The table below lists the mean nearest-neighbour distance and surface energy of 11 films with (110) faces, as calculated with MACE-MPA-0+D3(BJ) in MACE 0.3.16.

<table>
<tr><th>crystal</th><th>crystal structure</th><th>film</th><th>mean nearest-neighbour distance (Å)</th><th>surface energy (J/m²)</th></tr>
<tr><td>SiGeO4(110)</td><td>I4_1md</td><td>8.6 Å</td><td>1.777</td><td>1.363</td></tr>
<tr><td>Cd3Se2S(110)</td><td>Cmc2_1</td><td>12.7 Å</td><td>2.572</td><td>0.427</td></tr>
<tr><td>AlSb(110)</td><td>zinc blende</td><td>4.4 Å</td><td>2.645</td><td>0.659</td></tr>
<tr><td>ZnSe(110)</td><td>zinc blende</td><td>8.1 Å</td><td>2.417</td><td>0.554</td></tr>
<tr><td>MgSe(110)</td><td>zinc blende</td><td>8.4 Å</td><td>2.519</td><td>0.643</td></tr>
<tr><td>HfO2(110)</td><td>I4_1/amd</td><td>7.1 Å</td><td>1.992</td><td>1.983</td></tr>
<tr><td>TiO2(110)</td><td>I4_1/amd</td><td>10.7 Å</td><td>1.857</td><td>1.380</td></tr>
<tr><td>Na2S(110)</td><td>antifluorite</td><td>20.3 Å</td><td>2.781</td><td>0.645</td></tr>
<tr><td>AlP(110)</td><td>zinc blende</td><td>13.6 Å</td><td>2.331</td><td>1.124</td></tr>
<tr><td>ZnO(110)</td><td>zinc blende</td><td>4.9 Å</td><td>1.918</td><td>1.282</td></tr>
<tr><td>SiO2(110)</td><td>rutile</td><td>9.0 Å</td><td>1.750</td><td>1.586</td></tr>
</table>

The largest mean nearest-neighbour distance in the table belongs to Na2S(110) (2.781 Å), the smallest to SiO2(110) (1.750 Å). A higher surface energy is generally accompanied by a smaller mean nearest-neighbour distance in this table. The tendency does not hold in every case. Compare AlSb(110) and ZnSe(110): the former has the higher surface energy (0.659 J/m² against 0.554 J/m²), but its mean nearest-neighbour distance is larger (2.645 Å against 2.417 Å). HfO2(110) and SiGeO4(110) provide another counterexample. With 1.983 J/m² against 1.363 J/m², HfO2(110) has the higher surface energy of the two, but its mean nearest-neighbour distance, 1.992 Å, is larger than the value of 1.777 Å for SiGeO4(110).